This page collects the calculated formation energy, density and mean nearest-neighbour distance of 11 crystals of space group P3m1, obtained with rVV10 in Quantum ESPRESSO 7.5. Calculations of this kind do not show whether all of these crystals can be made, and some exist only on paper.

| crystal | formation energy (eV/atom) | density (g/cm³) | mean nearest-neighbour distance (Å) |
|---|---|---|---|
| TiWN | -0.7601 | 10.9 | 2.112 |
| In3GeSbS7 | -0.5415 | 4.6 | 2.649 |
| ScSn2SbTe5 | -0.4752 | 5.8 | 3.051 |
| ScGaGe2Te5 | -0.4009 | 5.6 | 2.872 |
| Ge2SeS3 | -0.2389 | 4.2 | 2.482 |
| SrSiP2 | -0.2082 | 2.7 | 2.397 |
| Sn2TeSeS2 | -0.1600 | 5.2 | 2.769 |
| W2MoN3 | -0.1567 | 11.5 | 2.009 |
| SiGeP2 | -0.0603 | 2.8 | 2.326 |
| SiSn3 | 0.1381 | 4.9 | 2.708 |
| AlB2Sb3 | 0.5461 | 5.5 | 2.425 |

The highest density belongs to W2MoN3 at 11.5 g/cm³, the lowest density to SrSiP2 at 2.7 g/cm³. In this table, formation energy and density show no clear relation. Crystals that contain silicon (3 in the table) average 3.5 g/cm³ in density, the rest 6.7 g/cm³.